## Calculated formation energy, band gap, density and mean nearest-neighbour distance of crystals that contain zinc

Here we have 11 crystals that contain zinc. For each one the table gives the formation energy, band gap, density and mean nearest-neighbour distance. These are calculated values, from r2SCAN runs in VASP.

\begin{tabular}{lrrrrr}
\hline
crystal & structure & formation energy (eV/atom) & band gap (eV) & density (g/cm³) & mean nearest-neighbour distance (Å) \\
\hline
ZnN2 & P6/mmm & 0.26 & 0.0 & 3.8 & 1.577 \\
Mg2Zn2CdO5 & Imm2 & -2.05 & 1.6 & 4.9 & 1.989 \\
Mg3ZnO4 & P-6m2 & -2.63 & 3.0 & 3.8 & 2.007 \\
Zn2Si2As3P & C2 & -0.31 & 1.4 & 4.4 & 2.327 \\
ZnAlGaSe4 & I-4 & -0.88 & 2.5 & 4.7 & 2.414 \\
Zn6AsP3 & R-3m & -0.06 & 0.0 & 5.0 & 2.449 \\
ZnCd2SeS2 & I-4m2 & -0.81 & 1.5 & 4.9 & 2.474 \\
Ca2ZnAs2 & I4/mmm & -1.00 & 0.5 & 3.5 & 2.547 \\
Zn3Cd3As4 & P-42m & -0.01 & 0.0 & 6.0 & 2.606 \\
ZnCd5Te6 & C2/m & -0.37 & 0.0 & 6.8 & 2.831 \\
ZnIn5 & R32 & 0.09 & 0.0 & 7.2 & 3.234 \\
\hline
\end{tabular}

Start with the extremes. ZnIn5 has the largest mean nearest-neighbour distance in the table, at 3.234 Å. ZnN2 has the smallest, at 1.577 Å. A rough rule holds in this set. A higher density tends to come with a larger mean nearest-neighbour distance. Treat it as a tendency only. Here is a case that breaks the rule. Mg2Zn2CdO5 has a density of 4.9 g/cm³, Ca2ZnAs2 one of 3.5 g/cm³. So the density is higher for Mg2Zn2CdO5. Its mean nearest-neighbour distance is 1.989 Å, though, and that is smaller than 2.547 Å for Ca2ZnAs2.